# Density, formation energy and volume per atom across crystals that contain tantalum

This table holds calculated values of the density, formation energy and volume per atom for 14 crystals that contain tantalum. The calculations were done in VASP 6.6.1 at the PBE level. The mean atomic mass is simply worked out from the formula, so it is not a result of the calculations.

| crystal | structure | density (g/cm³) | formation energy (eV/atom) | volume per atom (Å³) | mean atomic mass (u) |
|---|---|---|---|---|---|
| ZrTaAl2 | P3m1 | 7.288 | −0.02 | 18.58 | 82 |
| TaCo6Mo | P4/mmm | 11.152 | −0.13 | 11.73 | 79 |
| TiTaNbRu9 | P4mm | 11.665 | −0.16 | 14.61 | 103 |
| TaWC2 | R-3m | 14.868 | −0.21 | 10.86 | 97 |
| ZrTaSiC | P4/mmm | 8.566 | −0.23 | 15.13 | 78 |
| TaW5N6 | Pm | 15.653 | −0.26 | 10.47 | 99 |
| Ta3WN4 | P2/m | 15.137 | −0.76 | 10.73 | 98 |
| K2TaNbS6 | P4/mmm | 3.921 | −0.97 | 23.05 | 54 |
| TaNbVN3 | Pm | 9.911 | −1.12 | 10.24 | 61 |
| Ta5N6 | P6_3/mcm | 13.327 | −1.13 | 11.20 | 90 |
| ZrTa2N3 | P-3m1 | 12.244 | −1.17 | 11.19 | 83 |
| Li2TaZnO4 | P-6m2 | 5.926 | −2.05 | 11.36 | 41 |
| Ta2Sn2O7 | Fd-3m | 7.659 | −2.23 | 14.02 | 65 |
| BaSrTaInO6 | I4/mmm | 7.037 | −2.60 | 14.55 | 62 |

Among these crystals, K2TaNbS6 has the largest volume per atom, at 23.05 Å³, and TaNbVN3 the smallest volume per atom, at 10.24 Å³. There is a general tendency for the density to be lower in crystals whose volume per atom is larger. Compare TiTaNbRu9 with Li2TaZnO4. Although the volume per atom of TiTaNbRu9 (14.61 Å³) is larger than that of Li2TaZnO4 (11.36 Å³), the density of TiTaNbRu9 (11.665 g/cm³) is higher than that of Li2TaZnO4 (5.926 g/cm³). At first sight it may seem odd that TiTaNbRu9 is denser than Li2TaZnO4 although it has the larger volume per atom. The explanation is that its atoms are heavier on average, with a mean atomic mass of 103 u against 41 u. Since density is mean atomic mass divided by volume per atom, this is the whole reason. One known feature of PBE is that its volumes are usually slightly larger than measured. The densities are therefore slightly too low. We should keep in mind that these results do not show whether each crystal can be made. Some are known only from calculations.